### Crystals of space group P3m1 compared by Fermi velocity, formation energy and mean nearest-neighbour distance

For 7 crystals of space group P3m1, we calculated the Fermi velocity, formation energy and mean nearest-neighbour distance with LDA, using CP2K, and collect the results here.

```
crystal  mean Fermi velocity (×10⁵ m/s)  formation energy (eV/atom)  mean nearest-neighbour distance (Å)
Co2IN                             2.149                        0.18                               1.9762
GaBPN                            11.842                       -0.47                               2.0214
ScBAs2                            2.579                       -0.09                               2.1912
InBAs2                            4.243                        0.28                               2.2123
CdSiP2                            4.123                        0.03                               2.2807
ZrSiGe2                           2.080                        0.35                               2.4496
CdSiBi2                           4.328                        0.36                               2.6942
```

Looking across the table, formation energy and mean nearest-neighbour distance mostly move together, a higher formation energy usually meaning a larger mean nearest-neighbour distance. Co2IN runs against this trend: its formation energy is higher than that of ScBAs2 (0.18 eV/atom against -0.09 eV/atom), yet its mean nearest-neighbour distance, at 1.9762 Å, is smaller than the 2.1912 Å of ScBAs2. Taken as a group, the 3 crystals that contain boron have a mean formation energy of -0.09 eV/atom, while the others have one of 0.23 eV/atom.